### Density of states near the Fermi level, work function and net spin moment per atom across films with (110) faces that contain nickel

The table lists the density of states near the Fermi level, work function and net spin moment per atom of 12 films with (110) faces that contain nickel, calculated with PBEsol in VASP 6.6.1. Geometries were relaxed with PBE in a preceding step.

```
crystal          crystal structure                     film  DOS within 0.2 eV of the Fermi level (states/eV per atom)  work function (eV)  net moment per atom (μB)
MnFe2Ni(110)                  Pmmm                    4.1 Å                                                        1.1                4.31                      2.51
MnNiSb(110)           half-Heusler                   10.4 Å                                                        0.4                4.55                      1.33
Fe3Ni2(110)                 I4/mmm                    7.1 Å                                                        1.1                4.59                      1.92
MnNi2Ge(110)               Heusler                    8.2 Å                                                        0.7                4.63                      1.08
MnAlNiPd(110)                 P4mm                    8.3 Å                                                        0.5                4.67                      1.10
MnAlNiSi(110)                F-43m                    8.0 Å                                                        0.4                4.68                      0.36
MnAl2Ni(110)                P4/mmm                    5.9 Å                                                        0.8                4.73                      0.74
Al5Fe2Ni7(110)                   –  14 Å, Fe at the surface                                                        0.7                4.78                      0.52
BeFeNi2(110)                P4/mmm                    7.2 Å                                                        0.8                4.86                      0.80
FeCoNi2Si4(110)                  –   9 Å, Fe at the surface                                                        0.7                4.93                      0.17
Ni2AuIr(110)                  Pmmm                    4.3 Å                                                        1.5                5.33                      0.58
CoNiPt2(110)                  Pmmm                    8.7 Å                                                        1.3                5.38                      0.86
```

- As a rule, a larger work function goes with a smaller net spin moment per atom in this table.
- Compare CoNiPt2(110) and MnAlNiSi(110): the work function is 5.38 eV against 4.68 eV, the net spin moment per atom 0.86 μB against 0.36 μB, so CoNiPt2(110) combines a larger work function with a net spin moment per atom that is larger.
- The largest net spin moment per atom belongs to MnFe2Ni(110), the smallest to FeCoNi2Si4(110).